## Crystals of space group Pna2_1: lattice parameter c, mean nearest-neighbour distance and lattice parameter b

The table below lists the lattice parameter c, mean nearest-neighbour distance and lattice parameter b of 17 crystals of space group Pna2_1. I calculated all values with PET-OMAD-S in UPET 0.3.1.

```
crystal   c (Å)  mean nearest-neighbour distance (Å)   b (Å)
MgSiSb2  7.1784                               2.6236  8.9269
LiInSe2  6.8144                               2.5392  8.4095
MgSiAs2  6.6103                               2.4113  8.3045
MgSiP2   6.3300                               2.3106  8.0395
ZnCl2    6.1222                               2.2633  7.8323
LiGaS2   6.2075                               2.3034  7.8299
NaGaO2   5.3216                               1.9589  7.1936
ScGaN2   5.1280                               1.9780  6.7830
GaInN2   5.4508                               1.9984  6.7367
InAlN2   5.3684                               1.9572  6.6421
MgGeN2   5.1800                               1.9138  6.6175
GaCuO2   5.4197                               1.8735  6.4666
ZnGeN2   5.1860                               1.8993  6.4138
LiGaO2   5.0103                               1.8799  6.3637
ZnSiN2   5.0236                               1.8148  6.2481
CdSb2    6.1983                               2.7951  6.1511
BeSiN2   4.6740                               1.7463  5.7427
```

The largest lattice parameter b in the table belongs to MgSiSb2, at 8.9269 Å, and the smallest to BeSiN2, at 5.7427 Å. The lattice parameter c and the lattice parameter b largely move in step: the larger the one, the larger the other, as a rule. The tendency does not hold for CdSb2 compared with ScGaN2. Although the lattice parameter c of CdSb2 is larger (6.1983 Å against 5.1280 Å), its lattice parameter b, 6.1511 Å, is smaller than the 6.7830 Å of ScGaN2. The lattice parameter c barely separates ZnCl2 (6.1222 Å) from CdSb2 (6.1983 Å). The lattice parameter b does, at 7.8323 Å against 6.1511 Å. If I separate the 4 crystals that contain magnesium from the others, their mean lattice parameter b comes to 7.9721 Å, compared with 6.8318 Å. Here only one element changes, going down a group, and the lattice parameter b climbs at each step: MgSiP2 8.0395 Å, MgSiAs2 8.3045 Å, MgSiSb2 8.9269 Å.